**Distance to the site's neighbours, change in volume per atom and maximum gap near the Fermi level across point defects in crystals that contain zinc**

For this table we took 12 point defects in crystals that contain zinc and ran PBEsol calculations in VASP to get their distance to the site's neighbours, change in volume per atom and maximum gap near the Fermi level.

| crystal | crystal structure | defect | mean distance to neighbours (Å) | change in volume (%) | max. gap near the Fermi level (eV) |
|---|---|---|---|---|---|
| Zn2SeS | P3m1 | I-doped, cell of 32 atoms | 2.767 | 2.99 | 1.4 |
| ZnAg2SnS4 | I-4 | Pb-doped, cell of 32 atoms | 2.537 | 0.84 | 0.6 |
| Mg2Zn3HgS6 | P3m1 | Li-doped, cell of 36 atoms | 2.410 | -0.08 | 1.3 |
| ZnSe | zinc blende | In-doped, cell of 32 atoms | 2.698 | 2.83 | 1.0 |
| ZnSiAsP | Cc | Al-doped, cell of 32 atoms | 2.387 | 0.69 | 1.0 |
| Zn3CdTeSe3 | Cm | 16.7% Sb | 2.864 | 3.84 | 0.4 |
| ZnS | Imm2 | 6.25% P, +0.75% biaxial strain in the (110) plane | 2.292 | -0.02 | 1.8 |
| Zn5CdSe3S3 | P3m1 | P-doped, cell of 36 atoms | 2.297 | -0.07 | 0.9 |
| Li4Zn4As3P | P-43m | Cd-doped, cell of 24 atoms | 2.630 | 2.46 | 0.8 |
| ZnBe3Te4 | R3m | Ag-doped, cell of 32 atoms | 2.662 | 1.85 | 1.5 |
| ZnCd3Te3Se | R3m | P-doped, cell of 32 atoms | 2.390 | -2.45 | 0.5 |
| ZnTe | zinc blende | Ag-doped, cell of 32 atoms | 2.699 | 0.26 | 1.1 |

There was a rough trend: a larger distance to the site's neighbours tended to come with a larger change in volume per atom. One exception was P-doped ZnCd3Te3Se against ZnS with 6.25% P. P-doped ZnCd3Te3Se had the larger distance to the site's neighbours (2.390 Å against 2.292 Å), yet its change in volume per atom was smaller, -2.45 % against -0.02 %. We saw the same thing again with Ag-doped ZnTe and Cd-doped Li4Zn4As3P. Of the two, Ag-doped ZnTe had the larger distance to the site's neighbours (2.699 Å versus 2.630 Å), and still it had the smaller change in volume per atom, 0.26 % versus 2.46 %. In-doped ZnSe and Ag-doped ZnTe had nearly the same distance to the site's neighbours, 2.698 Å and 2.699 Å, but clearly different changes in volume per atom, 2.83 % and 0.26 %.